### Formation energy and Debye temperature of crystals that contain potassium, a worked exercise

Here 13 crystals that contain potassium are set out with their formation energy and Debye temperature. None of these figures is measured: each was computed with PBE in VASP. Calculations of this sort leave open whether all of these crystals can be made. Some of them exist only on paper.

```
crystal,structure,formation energy (eV/atom),elastic Debye temperature (K)
CsK3Ag2Bi2,Pm,-0.331,112
RbKHfCl6,F-43m,-2.009,140
K4AgAuSb2,C2/m,-0.469,145
KAgSnF6,F-43m,-2.269,187
KAgGeF6,F-43m,-2.266,214
KMgSb,P4/nmm,-0.592,222
KMnS2,C2/c,-0.905,236
RbKH2,R-3m,-0.174,240
KLi2AgF4,I-4,-2.366,258
KBiO2,R-3m,-1.306,303
KYC4,C2/m,0.104,331
KNaSb2O6,R3,-1.629,339
K2MgZnF6,Fm-3m,-2.920,452
```

No clear tendency links the formation energies to the Debye temperatures of these crystals. If we group together the 5 crystals that contain silver, their Debye temperatures average 183 K. The other crystals average 283 K. At one end of the range of Debye temperatures stands K2MgZnF6, with 452 K. At the other end is CsK3Ag2Bi2, with 112 K.